Values of longitudinal speed of sound and formation energy for 10 crystals that contain nitrogen. They were calculated in MACE with MACE-MPA-0.

| crystal | structure | longitudinal speed of sound (km/s) | formation energy (eV/atom) |
|---|---|---|---|
| Zr3NbW2N6 | Cm | 6.412 | -0.918 |
| Al2GaN3 | Cmc2_1 | 8.723 | -1.151 |
| La4As3N | Pm-3m | 4.617 | -1.284 |
| TiNbN2 | Fd-3m | 8.174 | -1.382 |
| Sc2AlIn2N5 | C2/m | 7.396 | -0.848 |
| NbMoN2 | P-3m1 | 8.482 | -0.660 |
| AlBPN | Pmc2_1 | 7.649 | -0.573 |
| Zr2SiN4 | spinel | 8.539 | -1.194 |
| InN | wurtzite | 5.247 | 0.029 |
| ZrHfTiN3 | P3m1 | 7.045 | -1.761 |

The highest longitudinal speed of sound is that of Al2GaN3, at 8.723 km/s. The lowest longitudinal speed of sound is that of La4As3N, at 4.617 km/s. Sorting by longitudinal speed of sound does not put the formation energy in any clear order.